Calculated electron affinity, minimum direct gap and ionisation energy of films with (111) faces

The table below lists the electron affinity, minimum direct gap and ionisation energy of 8 films with (111) faces, calculated with HSE06 in VASP. Structural relaxation preceded the calculations and was carried out with PBEsol.

```
crystal        crystal structure                              film  electron affinity (eV)  minimum direct gap (eV)  ionisation energy (eV)
Ag2O(111)                  Pn-3m                             8.1 Å                   4.155                     1.59                    5.75
Cs2GeCl6(111)              Fm-3m                             5.9 Å                   3.675                     3.87                    7.55
Li2Se(111)          antifluorite                            10.3 Å                   1.195                     4.02                    5.21
Cs2TiCl6(111)              Fm-3m                             5.9 Å                   3.828                     3.77                    7.60
Si3Cl(111)                     –  9 Å, H-capped, Cl at the surface                   4.557                     2.35                    6.18
Cu2O(111)                  Pn-3m                             7.3 Å                   3.731                     2.00                    5.73
CeO2(111)               fluorite                             9.3 Å                   3.674                     3.67                    7.23
C(111)                   diamond                   4.1 Å, H-capped                   0.936                     3.85                    4.79
```

A larger electron affinity tends to go with a smaller minimum direct gap, although the relation is not strict. The tendency does not hold for Cs2GeCl6(111) and CeO2(111): Cs2GeCl6(111) has the larger electron affinity of the two, 3.675 eV against 3.674 eV, but its minimum direct gap, 3.87 eV, is larger than that of CeO2(111), 3.67 eV. Separating the 3 crystals that contain chlorine from the rest gives mean electron affinity values of 4.020 eV and 2.738 eV respectively.